Each row is one of 9 crystals of space group Cmmm, with its calculated Fermi velocity and degree of spin polarisation near the Fermi level. The method was PBEsol, and the program was FLEUR. All crystal structures had been relaxed with PBE before these calculations.

```
crystal	mean Fermi velocity (×10⁵ m/s)	degree of spin polarisation (%)
Fe3Co	3.5	11.32
TaMn	3.9	35.90
CoNi2Ru	2.6	35.92
FeCo	3.6	63.95
Ni3Cu	2.6	66.69
Ni3Pd	2.7	67.55
Ni3Pt	2.4	70.55
CoNi2Cu	2.3	72.76
CoNi2Pd	2.3	77.14
```

Sort the rows by Fermi velocity, and the degree of spin polarisation near the Fermi level mostly falls. One exception is Ni3Pd. Its Fermi velocity is higher than that of CoNi2Ru, 2.7 ×10⁵ m/s against 2.6 ×10⁵ m/s. Yet its degree of spin polarisation near the Fermi level is higher, 67.55 % against 35.92 %. The degree of spin polarisation near the Fermi level ranges from 11.32 % for Fe3Co to 77.14 % for CoNi2Pd. The mean degree of spin polarisation near the Fermi level is 65.10 % for the 6 crystals that contain nickel, and 37.06 % for the rest.